The following table gives the minimum optical phonon frequency, lattice parameter a and density for 6 crystals with the cubic perovskite structure. Every entry is the result of a rigid-ion Morse calculation performed with LAMMPS.

\begin{tabular}{lrrr}
\hline
crystal & min. optical phonon at Γ (cm⁻¹) & a (Å) & density (g/cm³) \\
\hline
ScAlO3 & -205 & 3.68 & 4.0 \\
CaTiO3 & 129 & 3.85 & 4.0 \\
CaZrO3 & -93 & 4.12 & 4.2 \\
BaSnO3 & 140 & 4.13 & 7.2 \\
SrTiO3 & 169 & 3.92 & 5.0 \\
BaTiO3 & 192 & 4.00 & 6.0 \\
\hline
\end{tabular}

A steady rise of the density appears in the series CaTiO3 4.0 g/cm³, SrTiO3 5.0 g/cm³, BaTiO3 6.0 g/cm³, in which only one element changes, moving down a group. On the whole, crystals with a larger lattice parameter a also have a higher density, although the rule is not without exceptions. I note an exception in CaZrO3 and SrTiO3. Although CaZrO3 has a larger lattice parameter a (4.12 Å) than SrTiO3 (3.92 Å), its density of 4.2 g/cm³ is lower than the 5.0 g/cm³ found for SrTiO3. With a lattice parameter a of 4.12 Å, CaZrO3 is very close to BaSnO3 at 4.13 Å. The density, on the other hand, is 4.2 g/cm³ for CaZrO3 and 7.2 g/cm³ for BaSnO3. In the table of phonon frequencies, a negative entry stands for an imaginary frequency. Where one appears, I take it to mean that the structure is not stable in this form.